The table lists the degree of spin polarisation near the Fermi level and density of states near the Fermi level of 13 crystals that contain tellurium, calculated with r2SCAN+rVV10 in VASP. Structural relaxation preceded the calculations and was carried out with PBE+D3(BJ). Mean atomic masses were determined from the formulas and are not computed results.

| crystal | mean atomic mass (u) | degree of spin polarisation (%) | DOS within 0.2 eV of the Fermi level (states/eV per atom) |
|---|---|---|---|
| Fe4Te3Se (P4mm) | 85.6 | 32.1 | 0.558 |
| VTeS (P-3m1) | 70.2 | 25.6 | 0.248 |
| TiPtTe4 (P2/m) | 125.6 | 38.2 | 0.453 |
| VWTeS3 (P3m1) | 76.4 | 63.4 | 0.267 |
| VSnTe4 (P-3m1) | 113.3 | 63.4 | 0.589 |
| Fe4Te3S (I4mm) | 79.8 | 29.9 | 0.594 |
| VSnTe4 (P3m1) | 113.3 | 54.5 | 0.636 |
| VTeSe (P-6m2) | 85.8 | 0.8 | 0.312 |
| VWTe2S2 (P3m1) | 92.4 | 42.6 | 0.155 |
| VMoTe2S2 (P-6m2) | 77.7 | 10.2 | 0.454 |
| VGaTe4 (P-6m2) | 105.2 | 10.8 | 0.640 |
| TiMoTeS3 (P3m1) | 61.3 | 62.5 | 0.481 |
| VPtTe2Se2 (P2/m) | 109.9 | 37.6 | 0.398 |

The table reveals no consistent connection between degree of spin polarisation near the Fermi level and mean atomic mass. VSnTe4 (P-3m1) (63.4 %) and TiMoTeS3 (62.5 %) are nearly matched in degree of spin polarisation near the Fermi level. Their mean atomic mass, by contrast, is 113.3 u and 61.3 u, respectively.